Films with (111) faces, with calculated surface energy and mean nearest-neighbour distance

Here you will find 14 films with (111) faces, each with its surface energy and mean nearest-neighbour distance. None of these values are measured. They come from PET-OMat-S calculations run in UPET 0.3.1.

```
crystal     crystal structure    film  surface energy (J/m²)  mean nearest-neighbour distance (Å)
NiCu2(111)           fluorite   9.5 Å                    1.2                                2.326
NiAg3(111)         Cu3Au type   4.6 Å                    0.9                                2.663
In2Au(111)       antifluorite  11.3 Å                    0.5                                2.874
Mg2Ge(111)       antifluorite   7.4 Å                    0.6                                2.740
CeB6(111)               Pm-3m   4.7 Å                    1.6                                1.787
Al3Cu(111)         Cu3Au type   4.5 Å                    0.7                                2.702
NiSi2(111)           fluorite  15.6 Å                    1.1                                2.330
TiZn3(111)         Cu3Au type   4.5 Å                    1.2                                2.608
Fe3Ni(111)         Cu3Au type   6.0 Å                    2.2                                2.446
CoPt3(111)         Cu3Au type  11.1 Å                    1.6                                2.691
Na2Te(111)       antifluorite   8.4 Å                    0.2                                3.127
Sn(111)                   fcc  11.2 Å                    0.2                                3.282
AlCu3(111)         Cu3Au type   4.3 Å                    1.3                                2.592
Pd(111)                   fcc   9.1 Å                    1.3                                2.779
```

The surface energy and the mean nearest-neighbour distance mostly move in opposite directions: a higher surface energy usually comes with a smaller mean nearest-neighbour distance. Compare CoPt3(111) with NiSi2(111). Although CoPt3(111) has the higher surface energy (1.6 J/m², against 1.1 J/m²), its mean nearest-neighbour distance of 2.691 Å is larger than the 2.330 Å of NiSi2(111).